**Formation energy and minimum direct gap of crystals of three elements**

Shown below are 13 crystals of three elements with their formation energy and minimum direct gap. All values were calculated with HSE06+D3(BJ) using the unnamed code.

| crystal | structure | formation energy (eV/atom) | minimum direct gap (eV) |
|---|---|---|---|
| CSO | R3m | -0.5359 | 6.25 |
| SeCO | R3m | -0.2808 | 5.31 |
| HfTiO6 | Pm | -2.3050 | 4.06 |
| H3C4O | P2_1/c | -0.1323 | 3.85 |
| H3C4S | P2_1/c | 0.0395 | 3.53 |
| GaInO3 | Cmc2_1 | -1.7773 | 3.49 |
| H3SeC4 | P2_1/c | 0.1401 | 3.30 |
| C4S3Cl4 | P-1 | -0.0029 | 3.17 |
| TeH3C4 | P2_1/c | 0.2329 | 2.63 |
| H6Se4C13 | P-1 | 0.2348 | 2.48 |
| Sn3SeS5 | R3 | -0.5914 | 2.22 |
| HfTiS6 | Pm | -1.3914 | 1.50 |
| ZrTiS6 | Pm | -1.4060 | 1.47 |

There is no obvious connection here between the formation energy and the minimum direct gap. The highest formation energy in the table belongs to H6Se4C13 (0.2348 eV/atom), the lowest to HfTiO6 (-2.3050 eV/atom).